# Calculated mean nearest-neighbour distance and density of crystals that contain cobalt

The following table gathers calculated mean nearest-neighbour distance and density for 10 crystals that contain cobalt. The calculations were performed in tblite at the GFN1-xTB level. The column giving the mean atomic mass is derived from the formula, not from the calculations.

| crystal | structure | mean nearest-neighbour distance (Å) | mean atomic mass (u) | density (g/cm³) |
|---|---|---|---|---|
| Co3IrSi4 | R3 | 2.4003 | 60.17 | 8.1 |
| CoMo2S4 | C2/m | 2.3839 | 54.15 | 5.6 |
| Co3Si | P6_3/mmc | 2.4415 | 51.22 | 8.1 |
| Co3PdSi4 | R3 | 2.4095 | 49.44 | 6.7 |
| Co2Ni2Si3Ge | P1 | 2.3368 | 49.02 | 6.3 |
| Co3RhSi4 | R3 | 2.4010 | 49.01 | 6.7 |
| Co8Si7Ge | R3 | 2.3786 | 46.29 | 6.7 |
| CoSi | rock salt | 2.3545 | 43.51 | 5.5 |
| CoSi | P2_13 | 2.3799 | 43.51 | 6.3 |
| Co3NiSi4 | R3 | 2.3716 | 43.48 | 6.2 |

At 2.4415 Å, the mean nearest-neighbour distance of Co3Si is the largest in the table, whereas that of Co2Ni2Si3Ge, at 2.3368 Å, is the smallest. On the whole, crystals with a higher density also have a larger mean nearest-neighbour distance, though the tendency is not without exceptions. The tendency does not hold for Co2Ni2Si3Ge and CoMo2S4. Although the density of Co2Ni2Si3Ge is higher (6.3 g/cm³ as against 5.6 g/cm³), its mean nearest-neighbour distance of 2.3368 Å is smaller than the 2.3839 Å of CoMo2S4. Likewise, Co3IrSi4 has a higher density than Co3PdSi4 (8.1 g/cm³ and 6.7 g/cm³ respectively), but the mean nearest-neighbour distance of Co3IrSi4, at 2.4003 Å, is smaller than that of Co3PdSi4, at 2.4095 Å.